Results for crystals of four elements: net spin moment per atom, density of states near the Fermi level and degree of spin polarisation near the Fermi level

The following table holds net spin moment per atom, density of states near the Fermi level and degree of spin polarisation near the Fermi level of 13 crystals of four elements, as computed with PW91 in SIESTA 5.4.2. We take structures that were relaxed beforehand with PBE, not with the method of these calculations. Mean atomic mass needs no calculation. The formula fixes it.

| crystal | net moment per atom (μB) | DOS within 0.2 eV of the Fermi level (states/eV per atom) | degree of spin polarisation (%) | mean atomic mass (u) |
|---|---|---|---|---|
| TiTaPb2O6 (P4/mmm) | 0.03 | 0.3 | 14.8 | 73.92 |
| La2AlCo2As (P4mm) | 0.16 | 0.7 | 15.6 | 82.93 |
| BaCoCuAs2 (I-4m2) | 0.21 | 0.8 | 28.5 | 81.93 |
| ScMn5Sn2C2 (I4/mmm) | 1.56 | 0.8 | 34.6 | 58.11 |
| Ba2NbRuO6 (P4/mmm) | 0.14 | 0.2 | 42.1 | 56.46 |
| MnFeBi2O6 (P4/mmm) | 0.70 | 0.4 | 43.6 | 62.47 |
| ZrMnInAu (P4mm) | 0.74 | 0.7 | 47.2 | 114.49 |
| Ca2NbRuO6 (P4/mmm) | 0.12 | 0.2 | 51.4 | 37.01 |
| NbRuPb2O6 (P4/mmm) | 0.11 | 0.3 | 52.0 | 70.44 |
| HfTi2PbO6 (R32) | 0.17 | 0.4 | 57.7 | 57.74 |
| Sr2HfRuO6 (I4/m) | 0.20 | 0.3 | 98.6 | 55.08 |
| MnFeSb2O6 (R3) | 0.10 | 0.3 | 100.0 | 45.03 |
| MnFeAs2O6 (R3m) | 0.10 | 0.2 | 100.0 | 35.66 |

The degree of spin polarisation near the Fermi level and the mean atomic mass tend to move in opposite directions: a higher degree of spin polarisation near the Fermi level usually comes with a lower mean atomic mass. NbRuPb2O6 and Ba2NbRuO6 do not fit the tendency. With the higher degree of spin polarisation near the Fermi level (52.0 % against 42.1 %), NbRuPb2O6 still has the higher mean atomic mass (70.44 u against 56.46 u). One more counterexample comes from ZrMnInAu and TiTaPb2O6. For degree of spin polarisation near the Fermi level, we get 47.2 % for ZrMnInAu and 14.8 % for TiTaPb2O6. For mean atomic mass, we get 114.49 u for ZrMnInAu and 73.92 u for TiTaPb2O6. So ZrMnInAu has the higher degree of spin polarisation near the Fermi level but the higher mean atomic mass.